The ionisation energy, electron affinity and minimum direct gap of the 12 films that contain silicon in the following table are calculated values, obtained with PBEsol as implemented in VASP. The crystal structures used here had been relaxed beforehand with PBE.

```
crystal            crystal structure              film  ionisation energy (eV)  electron affinity (eV)  minimum direct gap (eV)
SnSiO4(110)                 I4_1/amd             7.0 Å                   7.889                   6.249                      1.6
Li4SiGeS6(010)                    Cm             5.9 Å                   5.754                   3.375                      2.5
ZnSiAsP(11-20)                   R3m             7.8 Å                   4.993                   4.848                      0.3
SiC(10-10)                  wurtzite  10.7 Å, H-capped                   4.917                   2.309                      2.9
TiSiC2(10-10)                 P6_3mc            14.0 Å                   4.866                   4.373                      0.5
K2Si2Pb2O7(10-10)                P-3            14.9 Å                   4.722                   1.652                      3.1
Si3C(11-20)                     P3m1             6.8 Å                   4.713                   4.551                      0.5
SiGe5(11-20)                    P3m1   6.0 Å, H-capped                   4.636                   3.425                      1.4
Si3Ge(001)                      P2/m   6.8 Å, H-capped                   4.606                   3.639                      1.0
SiGe3Sn2(010)                     Cm   8.5 Å, H-capped                   4.593                   3.683                      1.1
Si3Ge2Sn(100)                   Imm2   8.1 Å, H-capped                   4.466                   3.662                      0.8
CaAl2SiPb(11-20)                P3m1             4.3 Å                   4.306                   3.570                      0.8
```

In general, a larger minimum direct gap goes along with a smaller electron affinity in this set. The tendency does not hold for every pair. SnSiO4(110) has the larger minimum direct gap (1.6 eV against 0.8 eV for Si3Ge2Sn(100)), yet its electron affinity of 6.249 eV is larger than that of Si3Ge2Sn(100), at 3.662 eV. Another case of this kind is found in SiGe3Sn2(010) and CaAl2SiPb(11-20). At 1.1 eV, the minimum direct gap of SiGe3Sn2(010) is larger than the 0.8 eV of CaAl2SiPb(11-20), but the electron affinity of SiGe3Sn2(010), 3.683 eV, is larger than the 3.570 eV of CaAl2SiPb(11-20). Among the entries, SnSiO4(110) has the largest electron affinity at 6.249 eV, while K2Si2Pb2O7(10-10) has the smallest, at 1.652 eV.